# Survey of distance to the site's neighbours and density of states near the Fermi level across point defects in crystals that contain tantalum

Below are 18 point defects in crystals that contain tantalum. For each, the distance to the site's neighbours and density of states near the Fermi level were calculated with PBE, using Quantum ESPRESSO 7.5.

| crystal | crystal structure | defect | mean distance to neighbours (Å) | DOS within 0.4 eV of the Fermi level (states/eV per atom) |
|---|---|---|---|---|
| HfTa2NbC4 | Cmmm | 12.5% Zr | 2.31 | 0.306 |
| Ta4Zn5 | I4/mmm | 20% Ag | 2.94 | 0.526 |
| Ta2Nb4CN2 | C2 | 25% Pb | 2.59 | 0.473 |
| Ta2NbSiC2 | I4mm | Hf-doped, cell of 30 atoms | 2.23 | 0.335 |
| TaMoSe4 | – | 25% Bi, sheet | 2.85 | 0.398 |
| Ta5NbC6 | Pmmm | 20% Mo | 2.23 | 0.381 |
| TaAl3 | I4/mmm | 6.67% Zn | 2.83 | 0.213 |
| TaSiC2 | P6_3mc | 25% N | 1.87 | 0.358 |
| Ta2Nb3N5 | P-6m2 | 20% C | 2.23 | 0.290 |
| TaMoS4 | – | 12.5% P, sheet | 2.45 | 0.556 |
| TaCo2 | cubic Laves | Fe-doped, cell of 24 atoms | 2.36 | 1.405 |
| TaWSi4 | C2/m | Zr-doped, cell of 36 atoms | 2.72 | 0.255 |
| TaB2 | P6/mmm | Hf-doped, +0.75% biaxial strain in the (0001) plane, cell of 24 atoms | 2.46 | 0.311 |
| Ta3AlC2 | P6_3/mmc | 12.5% Zn | 2.98 | 0.220 |
| Ta | bcc | V-doped, cell of 32 atoms | 2.82 | 1.307 |
| TiTaNb4N6 | P3m1 | 5.56% C | 2.20 | 0.323 |
| TaNb2N3 | P-6m2 | Sb-doped, cell of 24 atoms | 2.39 | 0.155 |
| Ta6CN2 | P-31m | S-doped, cell of 27 atoms | 2.33 | 0.360 |

At the top of the range lies Ta3AlC2 with 12.5% Zn, with a distance to the site's neighbours of 2.98 Å. At the bottom lies TaSiC2 with 25% N, with 1.87 Å. The table gives no sign of a clear link between the distance to the site's neighbours and the density of states near the Fermi level. Take TaMoSe4 with 25% Bi, with a distance to the site's neighbours of 2.85 Å, and V-doped Ta, with 2.82 Å. The two are close. The density of states near the Fermi level, at 0.398 states/eV per atom and 1.307 states/eV per atom, is not.